Results for crystals of space group Imm2, band gap, density and lattice parameter a

Below are the band gap, density and lattice parameter a for 7 crystals of space group Imm2, calculated with BEEF-vdW as implemented in VASP 6.6.1. The mean atomic mass in the table is not a calculated result but follows directly from the formula.

| crystal | band gap (eV) | density (g/cm³) | mean atomic mass (u) | a (Å) |
|---|---|---|---|---|
| Al5Sb2As3 | 0.94 | 3.814 | 60 | 4.2064 |
| VIr4W3 | 0.00 | 18.837 | 171 | 5.6090 |
| SrHf2PbO6 | 3.55 | 8.779 | 75 | 5.8570 |
| Ga5Sb2As3 | 0.00 | 5.098 | 82 | 4.2297 |
| In5Sb2As3 | 0.00 | 5.249 | 104 | 4.5419 |
| V3Ir4W | 0.00 | 16.020 | 138 | 5.6191 |
| BaHf2PbO6 | 3.57 | 8.985 | 80 | 5.9188 |

The lattice parameter a is largest for BaHf2PbO6, at 5.9188 Å, and smallest for Al5Sb2As3, at 4.2064 Å. On the whole, a higher density goes along with a larger lattice parameter a in this set. This does not hold for VIr4W3 and SrHf2PbO6: the density of VIr4W3 is higher (18.837 g/cm³ compared with 8.779 g/cm³), but its lattice parameter a is smaller, 5.6090 Å against 5.8570 Å.